### Worked example: density of states near the Fermi level and change in volume per atom of point defects in crystals that contain tungsten

Here are 19 point defects in crystals that contain tungsten together with their density of states near the Fermi level and change in volume per atom. These values are calculated, not measured: the method is r2SCAN, and the program is the unnamed code.

```
crystal     crystal structure                      defect  DOS within 0.4 eV of the Fermi level (states/eV per atom)  change in volume (%)
TiTaW2                   P2/m                    6.25% Bi                                                      0.938                 1.580
Pt3W                   I4/mmm                    11.1% Re                                                      0.635                -0.172
Ir3W                 P6_3/mmc  Co-doped, cell of 24 atoms                                                      0.572                -1.007
W6MoN7                  P-6m2                    14.3% Cl                                                      0.469                 9.291
HfWGeC                    R3m   O-doped, cell of 28 atoms                                                      0.450                 1.311
WN                    WC type                     5.56% F                                                      0.427                 2.544
TiWSiGe                  Pmm2  Mo-doped, cell of 32 atoms                                                      0.420                 0.033
WB2                  P6_3/mmc                    12.5% Ga                                                      0.361                11.268
Hf2Nb3WN6                P3m1                    8.33% Ta                                                      0.295                -0.021
WB                   I4_1/amd                       5% Ta                                                      0.293                 0.369
IrWO5                    Amm2  Ta-doped, cell of 28 atoms                                                      0.240                 0.681
WMoSi2Ge2                Amm2                    16.7% Hf                                                      0.217                 1.433
AlGaW2B2                 Amm2  Ge-doped, cell of 30 atoms                                                      0.204                 0.217
TiW2MoO8                   Cm                     6.25% N                                                      0.202                 2.276
W3MoSi4Ge4               I4mm                    12.5% In                                                      0.202                 2.669
W4Si5Ge3                 Amm2  As-doped, cell of 24 atoms                                                      0.161                 0.226
W3Si5Ge                  Fmm2  Mo-doped, cell of 27 atoms                                                      0.112                -0.027
WB3                      R-3m                     12.5% V                                                      0.092                -0.869
Hf2WMoO10                  Cm  Nb-doped, cell of 28 atoms                                                      0.053                -0.485
```

If we sort the crystals by change in volume per atom, the density of states near the Fermi level values come out in no recognisable order.